# Computed maximum shift of a host atom, defect formation energy and outward shift of the neighbours for a set of point defects in crystals that contain scandium

The maximum shift of a host atom, defect formation energy and outward shift of the neighbours given below for 14 point defects in crystals that contain scandium were obtained from MACE-MPA-0 calculations performed with MACE.

| crystal | crystal structure | defect | max. shift of a host atom (Å) | defect formation energy (eV) | mean outward shift of neighbours (Å) |
|---|---|---|---|---|---|
| ScTaZnRe | F-43m | Zn-on-Sc antisite, cell of 32 atoms | 0.1 | 1.079 | -0.04 |
| ScAl2 | cubic Laves | Sc vacancy, cell of 23 atoms | 0.1 | 2.506 | 0.00 |
| ScNi2 | cubic Laves | Sc-on-Ni antisite, cell of 24 atoms | 0.1 | 3.051 | 0.03 |
| YSc | WC type | Y-on-Sc antisite, −2.4% biaxial strain in the (0001) plane, cell of 36 atoms | 0.1 | 0.144 | 0.04 |
| Sc4Te3Se3 | – | Se vacancy (6-fold site), sheet, cell of 19 atoms | 0.1 | 3.815 | 0.08 |
| Sc2InN3 | C2/m | In vacancy, cell of 23 atoms | 0.1 | 2.725 | 0.09 |
| ScAgS2 | R3m | Sc vacancy, cell of 27 atoms | 0.5 | 6.800 | 0.10 |
| ScAlIn2N4 | Cmmm | In-on-Al antisite, cell of 32 atoms | 0.2 | 2.494 | 0.14 |
| Y2ScInN4 | C2/m | In vacancy, cell of 31 atoms | 0.2 | 2.877 | 0.14 |
| Y2ScAlN4 | P2/m | Y vacancy (site 1 of 2), cell of 31 atoms | 0.2 | 5.815 | 0.15 |
| ScAlIn2O6 | R3 | In vacancy (site 1 of 2), cell of 39 atoms | 0.3 | 6.920 | 0.17 |
| Sc3Al2InN6 | C2 | Al vacancy (site 2 of 2), cell of 35 atoms | 0.2 | 5.435 | 0.19 |
| Sc2SeC | R3m | Sc vacancy (7-fold site), cell of 27 atoms | 0.5 | 3.523 | 0.49 |
| ScInO3 | P6_3/mmc | In vacancy, cell of 29 atoms | 1.3 | 6.854 | 1.27 |

On the whole, the maximum shift of a host atom tends to be larger where the defect formation energy is higher. A comparison of the Se vacancy in Sc4Te3Se3 and the In-on-Al antisite in ScAlIn2N4 runs against this tendency. The Se vacancy in Sc4Te3Se3 has the higher defect formation energy of the two (3.815 eV against 2.494 eV), while its maximum shift of a host atom (0.1 Å) is smaller than that of the In-on-Al antisite in ScAlIn2N4 (0.2 Å). The Sc vacancy in ScAgS2 (6.800 eV) and the In vacancy in ScInO3 (6.854 eV) differ little in defect formation energy. Their maximum shifts of a host atom, 0.5 Å and 1.3 Å, are however clearly distinct.

All defects are neutral, and their energies refer to atoms exchanged with the pure elements.